The 8 crystals of space group P-6m2 in the following table are characterised by their density of states near the Fermi level and maximum atomic spin moment, each value being the result of a calculation with PW91 in FLEUR. Before these calculations were made, the structures had been relaxed with a different method, PBE.

| crystal | DOS within 0.2 eV of the Fermi level (states/eV per atom) | max. spin moment of an atom (μB) |
|---|---|---|
| Ni3Pd | 2.1 | 0.758 |
| InCo4Ge | 1.8 | 1.334 |
| AlCo4Ge | 1.6 | 1.041 |
| Ru4SiGe | 1.3 | 0.577 |
| Fe3Pd | 1.2 | 2.764 |
| Co3Pd | 1.0 | 1.834 |
| Cr2AsP | 0.6 | 2.172 |
| Cr2BiP | 0.5 | 2.772 |

The maximum atomic spin moment broadly moves against the density of states near the Fermi level, so that crystals whose density of states near the Fermi level is higher tend to have a maximum atomic spin moment that is smaller. Compare InCo4Ge and Ru4SiGe. Although the density of states near the Fermi level of InCo4Ge is higher (1.8 states/eV per atom against 1.3 states/eV per atom), its maximum atomic spin moment (1.334 μB) is larger than the 0.577 μB of Ru4SiGe. Among these crystals the density of states near the Fermi level is highest for Ni3Pd, at 2.1 states/eV per atom, and lowest for Cr2BiP, at 0.5 states/eV per atom.